## Point defects in crystals that contain chromium compared by gap between filled and empty levels, maximum atomic spin moment, distance to the site's neighbours and change in volume per atom

For 13 point defects in crystals that contain chromium, the gap between filled and empty levels, maximum atomic spin moment, distance to the site's neighbours and change in volume per atom were calculated with r2SCAN using VASP, and the results are collected below.

\begin{tabular}{lrrrrrr}
\hline
crystal & crystal structure & defect & gap between filled and empty levels (eV) & max. spin moment of an atom (μB) & mean distance to neighbours (Å) & change in volume (\%) \\
\hline
Mn2CrO4 & C2/c & N-doped, cell of 28 atoms & 0.65 & 4.372 & 1.9705 & -1.0 \\
CrAgSe2 & R3m & Rb-doped, cell of 28 atoms & 0.46 & 3.219 & 3.0421 & 4.1 \\
CrCuS2 & R3m & Pb-doped, cell of 28 atoms & 0.34 & 3.037 & 2.7884 & 4.3 \\
NaCrSe2 & R-3m & Cd-doped, cell of 28 atoms & 0.25 & 3.280 & 2.9039 & 0.0 \\
NaCrS2 & R-3m & 12.5\% P & 0.09 & 3.078 & 2.3620 & 0.7 \\
CrSi2 & P6\_222 & Re-doped, cell of 27 atoms & 0.05 & 0.563 & 2.5539 & 1.7 \\
CrPO4 & Cmcm & 25\% Sn & 0.00 & 2.835 & 1.9150 & 4.4 \\
CrGaO3 & R3c & 12.5\% Ge & 0.00 & 3.078 & 1.9334 & 0.7 \\
LiCrO2 & R-3m & P-doped, cell of 28 atoms & 0.00 & 2.871 & 2.3018 & 5.6 \\
K3NaCr2O8 & P-3m1 & Sr-doped, cell of 28 atoms & 0.00 & 0.672 & 2.4141 & -2.0 \\
CrF3 & R-3c & Zn-doped, cell of 32 atoms & 0.00 & 2.855 & 1.9979 & 0.2 \\
VCrO4 & Cmcm & 16.7\% Hf & 0.00 & 2.778 & 1.9294 & 1.3 \\
Cr2CdO4 & spinel & Ga-doped, cell of 28 atoms & 0.00 & 3.013 & 1.9273 & -1.7 \\
\hline
\end{tabular}

As a rule, the gap between filled and empty levels and the maximum atomic spin moment go up together here, though not in every case. Re-doped CrSi2 does not fit this tendency. Its gap between filled and empty levels is larger than that of CrGaO3 with 12.5% Ge (0.05 eV against 0.00 eV), yet its maximum atomic spin moment is smaller (0.563 μB against 3.078 μB).